**Calculated density of states near the Fermi level and maximum atomic spin moment of point defects in crystals that contain tellurium**

Here we look at 8 point defects in crystals that contain tellurium. Their density of states near the Fermi level and maximum atomic spin moment, given in the table, come from calculations with LDA carried out in CP2K. The crystal structures used here had been relaxed beforehand with another method, rev-vdW-DF2.

```
crystal    crystal structure                               defect  DOS within 0.4 eV of the Fermi level (states/eV per atom)  max. spin moment of an atom (μB)
CrTeSe                  P3m1  Se-on-Te antisite, cell of 27 atoms                                                       0.54                              2.93
TiMoTeS3                P3m1           Sb-doped, cell of 24 atoms                                                       0.42                              0.00
Ni2SbTe2            P6_3/mmc                             8.33% Mn                                                       0.56                              3.33
VMoTe3Se                P3m1          V vacancy, cell of 23 atoms                                                       0.39                              0.00
CrTe2                  P-3m1           Se-doped, cell of 27 atoms                                                       0.50                              3.05
VCrTe2Se2              P-6m2  Te-on-Cr antisite, cell of 24 atoms                                                       0.69                              0.99
FeTe                  P4/nmm         Te vacancy, cell of 31 atoms                                                       0.73                              2.53
CrMoTe4                P-6m2         Cr vacancy, cell of 23 atoms                                                       0.58                              0.00
```

The density of states near the Fermi level does not follow the maximum atomic spin moment in any obvious way here.